Listed below are the minimum direct gaps of 6 crystals that contain silver. The numbers come from calculations with PBEsol+D3(BJ) as the method and GPAW as the code. Before these calculations, the crystal structures had been relaxed with HSE06. The mean atomic mass is given for reference and is obtained from the formula alone.

| crystal | structure | minimum direct gap (eV) | mean atomic mass (u) |
|---|---|---|---|
| ZnCuAgSiSe4 | I-4 | 0.3 | 72.6 |
| Al2CuAgTe4 | I-42m | 0.5 | 92.0 |
| CdAg2SiSe2S2 | C2 | 0.7 | 72.3 |
| ZnAgSbO4 | I-4 | 0.7 | 51.3 |
| ZnAgAsO4 | I-4 | 1.5 | 44.6 |
| ZnAgPO4 | I-4 | 2.4 | 38.3 |

No crystal here exceeds ZnAgPO4 in minimum direct gap, which reaches 2.4 eV, and none falls below ZnCuAgSiSe4, which comes to 0.3 eV. In most pairs of crystals, the one with the larger minimum direct gap has the lower mean atomic mass. Compare Al2CuAgTe4 with ZnCuAgSiSe4: although Al2CuAgTe4 has the larger minimum direct gap, 0.5 eV as opposed to 0.3 eV, its mean atomic mass (92.0 u) is higher than that of ZnCuAgSiSe4 (72.6 u). The calculations describe each crystal as given, but they do not tell whether all of them can be made. Some of them exist only on paper.